Table of minimum direct gaps for crystals that contain carbon

I ran BLYP calculations in VASP 6.6.1 for 8 crystals that contain carbon and collected their minimum direct gaps in the table below. All structures used here had already been relaxed with PBEsol. Mean atomic mass is fixed by the formula, so it is not a result of these calculations.

```
crystal,minimum direct gap (eV),mean atomic mass (u)
Si3Ge3SnC (Cm),0.356,54.1
Fe3RuC4 (R3),0.489,39.6
TiC3O8 (C2),2.566,17.7
SnC3O8 (C2),2.959,23.6
SiC (P6_3mc),3.652,20.0
GeC3O8 (C2),4.287,19.7
Si3CO8 (P3m1),5.113,18.7
SiC3O8 (C2),6.838,16.0
```

No crystal in the table exceeds SiC3O8 in minimum direct gap (6.838 eV), and none falls below Si3Ge3SnC (0.356 eV). The data show an inverse link between minimum direct gap and mean atomic mass, although some crystals may not follow it. I find that SiC and TiC3O8 break the tendency. SiC has the larger minimum direct gap (3.652 eV to 2.566 eV), while its mean atomic mass, 20.0 u, is higher than that of TiC3O8, 17.7 u. I split the table into the 5 crystals that contain oxygen and the remainder. The mean minimum direct gap is 4.353 eV in the first group and 1.499 eV in the second.